## Computed density of states near the Fermi level and defect formation energy across zirconium vacancies

This table summarizes density of states near the Fermi level and defect formation energy of 10 zirconium vacancies, as computed at the PBE level with the unnamed code.

| crystal | crystal structure | defect | DOS within 0.4 eV of the Fermi level (states/eV per atom) | defect formation energy (eV) |
|---|---|---|---|---|
| YZr2Hf | P3m1 | Zr vacancy (site 2 of 6), cell of 47 atoms | 1.2 | 2.3 |
| ZrCo2Si2 | Fmmm | Zr vacancy, −1% biaxial strain in the (110) plane, cell of 24 atoms | 0.6 | 4.2 |
| ZrTi2N3 | I4/mmm | Zr vacancy, cell of 29 atoms | 0.4 | 3.1 |
| ZrHf | WC type | Zr vacancy, cell of 35 atoms | 1.0 | 2.1 |
| ZrTi2C3 | P-3m1 | Zr vacancy, cell of 23 atoms | 0.3 | 8.5 |
| Zr4HfC2N3 | Cm | Zr vacancy (site 3 of 4), cell of 29 atoms | 0.2 | 4.5 |
| ZrTaIr2Si2 | Pmn2_1 | Zr vacancy, cell of 23 atoms | 0.6 | 4.0 |
| ZrGa3 | I4/mmm | Zr vacancy, cell of 31 atoms | 0.3 | 2.4 |
| Zr2CN | P4/mmm | Zr vacancy (next to 2 C and 4 N), cell of 31 atoms | 0.2 | 4.9 |
| ZrHfCN | Pmn2_1 | Zr vacancy, cell of 31 atoms | 0.3 | 5.9 |

The data show a tendency for defect formation energy to be lower where density of states near the Fermi level is higher. Compared with the Zr vacancy in ZrGa3, the Zr vacancy in ZrCo2Si2 has a higher density of states near the Fermi level (0.6 states/eV per atom versus 0.3 states/eV per atom) and yet a higher defect formation energy (4.2 eV versus 2.4 eV).

The Zr vacancy in ZrTi2C3 and the Zr vacancy in Zr4HfC2N3 also deviate from this trend. Although the Zr vacancy in ZrTi2C3 has the higher density of states near the Fermi level (0.3 states/eV per atom against 0.2 states/eV per atom for the Zr vacancy in Zr4HfC2N3), its defect formation energy is higher, at 8.5 eV compared with 4.5 eV. On average, defect formation energy is 6.0 eV for the 4 crystals that contain carbon and 3.0 eV for the rest.

Here the defects carry no charge, and their energies assume atoms are exchanged with the pure elements.